Below are density of states near the Fermi level and change in volume per atom of 14 point defects in crystals that contain nitrogen. All values were calculated in VASP 6.6.1 with PBE.

| crystal | crystal structure | defect | DOS within 0.4 eV of the Fermi level (states/eV per atom) | change in volume (%) |
|---|---|---|---|---|
| GaInAsN | R3m | 25% C | 0.24 | -1.7 |
| TaNb2CN2 | P3m1 | Pb-doped, cell of 24 atoms | 0.37 | 3.4 |
| Nb2N | CdI2 type | V-doped, cell of 27 atoms | 0.48 | -1.1 |
| Zr2HfN3 | Pmmn | Ti-doped, cell of 24 atoms | 0.34 | -1.2 |
| TiMoN2 | P-6m2 | 12.5% C, +0.8% biaxial strain in the (0001) plane | 0.38 | 0.2 |
| HfN | rock salt | S-doped, cell of 32 atoms | 0.31 | 3.1 |
| Ti3CN2 | P-3m1 | 16.7% Mo | 0.39 | 0.8 |
| AlGa5PN5 | P3m1 | 6.67% O | 0.10 | 1.3 |
| Al3AsN2 | Imm2 | S-doped, cell of 30 atoms | 0.09 | -0.6 |
| ZrHfTiN3 | P3m1 | V-doped, cell of 24 atoms | 0.37 | -0.6 |
| Hf4C3N | P4/mmm | Cl-doped, +1.6% biaxial strain in the (001) plane, cell of 32 atoms | 0.19 | 1.4 |
| ZrTiN2 | P4/mmm | 25% O | 0.53 | 0.5 |
| TaNbCN | P3m1 | Ti-doped, cell of 36 atoms | 0.40 | -0.5 |
| Ti2CN | R-3m | Mn-doped, cell of 28 atoms | 0.35 | -1.0 |

The density of states near the Fermi level does not follow the change in volume per atom in any clear way here. Of all entries, Pb-doped TaNb2CN2 has the largest change in volume per atom and GaInAsN with 25% C the smallest change in volume per atom, at 3.4 % and -1.7 %.